## Calculated substitution energy and distance to the site's neighbours of tungsten-doped crystals

Calculations with r2SCAN in the unnamed code provided the substitution energy and distance to the site's neighbours for the 11 tungsten-doped crystals in the following table.

\begin{tabular}{lrrrr}
\hline
crystal & crystal structure & defect & substitution energy (eV) & mean distance to neighbours (Å) \\
\hline
MgMn2O8 & – & W-doped, sheet, cell of 33 atoms & -2.17 & 1.776 \\
CrIr3 & Cu3Au type & W-doped, cell of 32 atoms & -0.43 & 2.707 \\
Al5Mo & P6\_322 & W-doped, cell of 36 atoms & 0.52 & 2.774 \\
Ti6TaVC4 & Cm & W-doped, cell of 24 atoms & 1.07 & 2.095 \\
Co & fcc & W-doped, cell of 27 atoms & 1.42 & 2.529 \\
Ba2Nb5O9 & P4/mmm & W-doped, cell of 32 atoms & 2.11 & 2.076 \\
Zr2HfTiSi4 & Pm & W-doped, cell of 32 atoms & 2.18 & 2.652 \\
CuSbS2 & Pnma & W-doped, cell of 32 atoms & 2.52 & 2.392 \\
ZrNb3C4 & R-3m & W-doped, cell of 32 atoms & 2.55 & 2.233 \\
PbS & rock salt & W-doped, cell of 32 atoms & 3.35 & 2.576 \\
BaTiO3 & P4mm & W-doped, cell of 40 atoms & 3.70 & 1.950 \\
\hline
\end{tabular}

At 2.774 Å, the distance to the site's neighbours of W-doped Al5Mo is the largest in the table, while W-doped MgMn2O8 has the smallest, 1.776 Å. The substitution energy and the distance to the site's neighbours show no clear relation in this table.

Defect energies refer to neutral defects, with atoms exchanged with the pure elements.